# Calculated effective hole mass, band gap, mean nearest-neighbour distance and formation energy of crystals of three elements

This page collects calculated effective hole mass, band gap, mean nearest-neighbour distance and formation energy for 14 crystals of three elements. The calculations used revTPSS as implemented in VASP 6.6.1.

```
crystal   structure  hole mass (mₑ)  band gap (eV)  mean nearest-neighbour distance (Å)  formation energy (eV/atom)
Ga4InAs5        I-4             0.1            0.4                               2.4756                     -0.2781
Tl3SbBr6      Fm-3m             0.1            1.0                               3.0870                     -0.7255
Al2AsP          R3m             0.3            1.4                               2.3963                     -0.5139
Mg4TeSe3        R3m             0.5            1.8                               2.6062                     -1.1955
Yb4S3O        Pm-3m             0.6            2.1                               2.7247                     -2.4248
GaIn3S6          R3             0.7            0.6                               2.5069                     -0.5559
BiFeO3          R3m             1.1            0.9                               1.9878                     -1.2278
TiSi3O8        C2/m             1.4            1.8                               1.7955                     -2.7494
FeSbO3          R3m             1.4            1.0                               1.9522                     -1.2525
Si3CO8         C2/m             1.4            3.1                               1.6616                     -1.8189
LiTaO3          R-3             1.6            4.5                               1.9614                     -2.6242
TiSiO4         Pmmm             2.0            1.3                               1.8435                     -2.7828
HfGeO4     I4_1/amd             2.3            4.3                               1.8143                     -2.6360
RbNaS3       Cmc2_1             3.0            1.5                               2.5084                     -0.7878
```

There is a general tendency for the formation energy to be lower in crystals where the effective hole mass is larger. An exception appears with RbNaS3, whose effective hole mass of 3.0 mₑ exceeds that of Yb4S3O (0.6 mₑ). Its formation energy, -0.7878 eV/atom, is nevertheless higher than that of Yb4S3O, -2.4248 eV/atom. The 8 crystals that contain oxygen have a mean formation energy of -2.1896 eV/atom, the others one of -0.6761 eV/atom.